Here we look at 16 crystals of space group P4/nmm. Their net spin moment per atom and degree of spin polarisation near the Fermi level, as listed below, are results of calculations with PBEsol, performed in FLEUR MaX-R8.1.

| crystal | net moment per atom (μB) | degree of spin polarisation (%) |
|---|---|---|
| SmSbTe | 1.8 | 85 |
| SmBiTe | 1.8 | 83 |
| PrAl2Au2 | 0.5 | 82 |
| Co2Ni | 1.3 | 71 |
| LaMnPO | 0.3 | 69 |
| NiPd | 0.5 | 66 |
| LaMnSi | 0.6 | 65 |
| NiCu | 0.2 | 55 |
| CeGa2Pd2 | 0.1 | 46 |
| YMnSi | 0.6 | 39 |
| LaCrSi | 0.8 | 29 |
| Mn2As | 1.6 | 29 |
| MnInGe | 0.7 | 11 |
| TiCo | 0.5 | 9 |
| Mn2Sb | 1.6 | 9 |
| CaMnSi | 0.6 | 3 |

If we compare net spin moment per atom and degree of spin polarisation near the Fermi level, no consistent pattern emerges in this set.